The density and volume per atom of 6 crystals of space group P4mm were obtained from PBE calculations performed with VASP 6.6.1 and are collected in the table. The column for the mean atomic mass is given by the formula and does not depend on the calculations.

```
crystal   density (g/cm³)  mean atomic mass (u)  volume per atom (Å³)
Sr3Zn2H              2.98                 65.77                  36.7
Sn2TeO3              5.96                 68.84                  19.2
Sr2Ca                2.29                 71.77                  52.1
Ti3Te2Se             6.19                 79.63                  21.4
Zn2CdTe3             4.74                104.33                  36.6
Te2I3                4.76                127.18                  44.4
```

A tendency is observed for the volume per atom to be smaller where the density is higher. A departure from this tendency is seen for Ti3Te2Se and Sn2TeO3. Although the density of Ti3Te2Se (6.19 g/cm³) is higher than that of Sn2TeO3 (5.96 g/cm³), its volume per atom is larger, at 21.4 Å³ against 19.2 Å³.

A larger volume per atom and a higher density are both found for Ti3Te2Se relative to Sn2TeO3. The explanation lies in the heavier atoms: a mean atomic mass of 79.63 u is obtained for Ti3Te2Se, compared with 68.84 u for Sn2TeO3. With density given by mean atomic mass over volume per atom, the mass difference determines the order. The extremes of the density are given by Ti3Te2Se with 6.19 g/cm³ at the upper end and by Sr2Ca with 2.29 g/cm³ at the lower end.